Crystals of the 2H-MoS2 type: band gap and shortest interatomic distance

Calculations with the unnamed plane-wave code at the PBEsol level furnish the band gap and shortest interatomic distance of the 10 crystals of the 2H-MoS2 type collected in the following table.

```
crystal  band gap (eV)  shortest distance (Å)
SnS2               0.0                   2.61
SiSe2              0.0                   2.53
GeS2               0.0                   2.48
SnSe2              0.0                   2.78
HgI2               0.0                   3.01
PtSe2              0.0                   2.54
MoTe2              0.3                   2.69
MoSe2              0.5                   2.50
WS2                0.7                   2.39
PbI2               1.4                   3.20
```

The shortest interatomic distance does not appear to follow the band gap in any consistent way here. Averaged over the 3 crystals that contain sulfur, the shortest interatomic distance is 2.49 Å, compared with 2.75 Å for the others.